For 8 crystals of space group P4mm that contain phosphorus, the table reports lattice parameter a, density and formation energy as obtained from calculations with PBE. These calculations were carried out in GPAW. The mean atomic mass is not a calculated result. It follows directly from the chemical formula.

```
crystal,a (Å),density (g/cm³),formation energy (eV/atom),mean atomic mass (u)
BaSr2AsP,5.345,3.3,-0.916,83.7
Cu2SiAsP,3.542,5.2,0.192,52.2
Cu2GeAsP,3.643,5.6,0.144,61.1
Zr2Ge2PF,3.634,6.1,-1.134,62.9
Zn2PbAsP,4.146,6.1,-0.029,88.8
Zr2Ge2PI,3.700,6.4,-0.676,80.9
Fe4SbP,3.689,7.7,-0.049,62.7
Fe4BiP,3.728,8.8,0.150,77.2
```

Crystals with a larger lattice parameter a tend to have a higher mean atomic mass. A counterexample is found in BaSr2AsP and Zn2PbAsP. With 5.345 Å against 4.146 Å, BaSr2AsP has the larger lattice parameter a. With 83.7 u against 88.8 u, its mean atomic mass is still lower than that of Zn2PbAsP. At 5.345 Å, the lattice parameter a of BaSr2AsP is the largest in the set. At 3.542 Å, that of Cu2SiAsP is the smallest.